The following table gives the calculated minimum optical phonon frequency and mean nearest-neighbour distance of 8 crystals of space group R3m. The calculations were carried out with MACE-MPA-0 in MACE 0.3.16. The mean atomic mass is included for comparison. It is obtained from the formula rather than from the calculations.

```
crystal   min. optical phonon at Γ (cm⁻¹)  mean nearest-neighbour distance (Å)  mean atomic mass (u)
Y2Pt2SbP                               35                               2.7355                   120
In2TeC                                 47                               2.3695                    92
In7As2P5                               27                               2.5999                    79
MnCdO2                                 66                               2.1109                    50
Mg4Se3S                                44                               2.5520                    46
Ga3PO7                                 60                               1.7315                    32
AlBP2                                 130                               2.0830                    25
AlPN2                                -422                               1.8628                    21
```

Of all entries, the mean nearest-neighbour distance of Y2Pt2SbP is the largest, with 2.7355 Å. The mean nearest-neighbour distance of Ga3PO7 is the smallest, with 1.7315 Å. A tendency is seen for the mean nearest-neighbour distance to increase with the mean atomic mass: crystals with a higher mean atomic mass mostly show a larger mean nearest-neighbour distance. Comparison of In2TeC with In7As2P5 shows a departure from this pattern. The mean atomic mass of In2TeC is higher (92 u compared with 79 u), whereas its mean nearest-neighbour distance is smaller (2.3695 Å compared with 2.5999 Å). A negative entry in the table of phonon frequencies is to be read as an imaginary frequency. Where one occurs, the structure is not stable in this form.